Here we look at 16 crystals that contain zinc. For each one the table gives bulk modulus, maximum zone-centre phonon frequency without LO shift and shear modulus, calculated with PET-MAD-S 1.6 using UPET 0.3.1.

| crystal | structure | bulk modulus (GPa) | max. phonon at Γ, no LO shift (cm⁻¹) | shear modulus (GPa) |
|---|---|---|---|---|
| ZnCdCl4 | I-4 | 7 | 289.71 | 3.1 |
| Zn2Sn | antifluorite | 59 | 135.81 | 10.4 |
| Zn2CdHgTe4 | Cm | 42 | 175.16 | 16.2 |
| Zn2AsI | P3m1 | 30 | 265.68 | 16.9 |
| ZnPb3Te4 | Cmmm | 41 | 123.05 | 19.2 |
| Zn2HgTe2Se | P3m1 | 46 | 191.92 | 20.0 |
| MgZn2BeTe4 | P3m1 | 44 | 457.00 | 21.7 |
| Zn4Te3Se | P-43m | 49 | 189.09 | 24.7 |
| Mg2Zn3Se2S3 | R3m | 61 | 392.55 | 25.6 |
| ZnPd | CsCl type | 133 | 190.45 | 26.2 |
| MgZn6HgS8 | P3m1 | 69 | 404.26 | 27.2 |
| Zn5Te2Se2S | R3m | 57 | 308.33 | 27.9 |
| K2CaZnF6 | P4/mmm | 62 | 526.02 | 28.4 |
| ZnO | zinc blende | 147 | 389.52 | 39.5 |
| Li2Zn5Pt5 | Cmm2 | 107 | 362.51 | 45.8 |
| HfZnO3 | R3c | 180 | 766.25 | 82.0 |

- The highest bulk modulus in this set belongs to HfZnO3, and the lowest bulk modulus belongs to ZnCdCl4. Their values are 180 GPa and 7 GPa.
- Sorting the rows by shear modulus reveals a pattern. Crystals whose shear modulus is higher tend to have a bulk modulus that is higher, though not in every case.
- MgZn2BeTe4 and Zn2Sn go against this tendency. MgZn2BeTe4 has the higher shear modulus of the two (21.7 GPa and 10.4 GPa), but its bulk modulus of 44 GPa is lower than that of Zn2Sn, which is 59 GPa.